We calculated mean nearest-neighbour distance and Young's modulus for 13 crystals of space group C2/m. The method was MACE-MPA-0+D3(BJ). The program was MACE 0.3.16. The results are listed below.

\begin{tabular}{lrr}
\hline
crystal & mean nearest-neighbour distance (Å) & Young's modulus (GPa) \\
\hline
Sc5InN6 & 2.22 & 367.01 \\
Zn2Al2GaInO8 & 1.96 & 205.23 \\
YAlO3 & 1.97 & 195.60 \\
Zn2AlGa2InO8 & 1.98 & 193.04 \\
LaLuO3 & 2.25 & 112.91 \\
LaAlAg2O4 & 2.03 & 97.37 \\
WMoTeSe3 & 2.56 & 88.68 \\
HfSn3S8 & 2.56 & 64.51 \\
NbSeSBr2 & 2.46 & 51.57 \\
BiSbTe2Se & 3.00 & 45.51 \\
Ga2S5 & 2.27 & 44.36 \\
GeSnSe4 & 2.61 & 40.41 \\
Na5Br2Cl3 & 2.80 & 37.27 \\
\hline
\end{tabular}

Crystals with a larger mean nearest-neighbour distance mostly have a lower Young's modulus. WMoTeSe3 and Ga2S5 run against this tendency. The mean nearest-neighbour distance of WMoTeSe3 is larger, at 2.56 Å against 2.27 Å. Yet its Young's modulus is higher, at 88.68 GPa against 44.36 GPa.